The following table contains calculated formation energy and density for 10 crystals that contain niobium. All calculations used vdW-DF-cx and were run in VASP 6.6.1.

| crystal | structure | formation energy (eV/atom) | density (g/cm³) |
|---|---|---|---|
| Ta3NbC4 | Pmmm | -0.6653 | 12.77 |
| TiNbAl10 | P312 | -0.1939 | 3.52 |
| NbWS4 | P-6m2 | -1.0643 | 6.12 |
| Nb2Pd | P4/nmm | -0.2281 | 9.72 |
| NbAu3Se4 | P-43m | -0.2279 | 7.72 |
| TaNb2Ru3 | P4/mmm | -0.2306 | 11.90 |
| NbAl10Mo | P312 | -0.2236 | 4.04 |
| NbAl10W | P312 | -0.1850 | 4.82 |
| TaNbN2 | Imm2 | -1.3992 | 11.68 |
| NbAg3Se4 | P-43m | -0.3142 | 5.41 |

The formation energy and the density are inversely correlated in this set: a higher formation energy is mostly accompanied by a lower density. TaNb2Ru3 and NbWS4 depart from this trend: TaNb2Ru3 has the higher formation energy (-0.2306 eV/atom against -1.0643 eV/atom), yet its density is higher (11.90 g/cm³ against 6.12 g/cm³). The same departure from the trend is seen for Ta3NbC4 and TaNbN2: the formation energy is higher for Ta3NbC4 (-0.6653 eV/atom) than for TaNbN2 (-1.3992 eV/atom), but the density of Ta3NbC4 (12.77 g/cm³) is higher than that of TaNbN2 (11.68 g/cm³). A similar formation energy does not imply a similar density: NbAu3Se4 and TaNb2Ru3 have a formation energy of -0.2279 eV/atom and -0.2306 eV/atom respectively, whereas their densities are 7.72 g/cm³ and 11.90 g/cm³.